Computed density, volume per atom and maximum atomic spin moment for crystals of space group F-43m

Table 1 lists the density, volume per atom and maximum atomic spin moment of 12 crystals of space group F-43m, calculated at the PBEsol level with GPAW 26.7.0.

```
crystal	density (g/cm³)	volume per atom (Å³)	max. spin moment of an atom (μB)
MnCr4FeS8	4.0	17.269	3.9
Co5C8	4.6	10.756	0.2
CaMn4ZnSe8	5.1	22.433	3.6
Co5N8	5.5	9.493	0.2
CaScFe4	6.0	14.236	1.6
VAlFeCo	7.0	11.440	0.6
BaSrMnWO6	7.1	13.151	4.1
CaFePbBiO6	7.6	13.203	2.4
AlCo4Mo	8.6	11.534	0.2
AlCoAgRu	9.0	13.609	1.3
NbNi4Sn	9.6	12.811	0.2
MnInNiAu	11.5	15.400	3.6
```

Although their volumes per atom are almost equal, 13.151 Å³ for BaSrMnWO6 and 13.203 Å³ for CaFePbBiO6, the maximum atomic spin moments differ markedly: 4.1 μB against 2.4 μB. There is a clear tendency for the maximum atomic spin moment to be larger in crystals whose volume per atom is larger. One departure from this trend involves CaScFe4 and BaSrMnWO6: although the volume per atom of CaScFe4 is larger (14.236 Å³ versus 13.151 Å³), its maximum atomic spin moment, 1.6 μB, is smaller than that of BaSrMnWO6, 4.1 μB.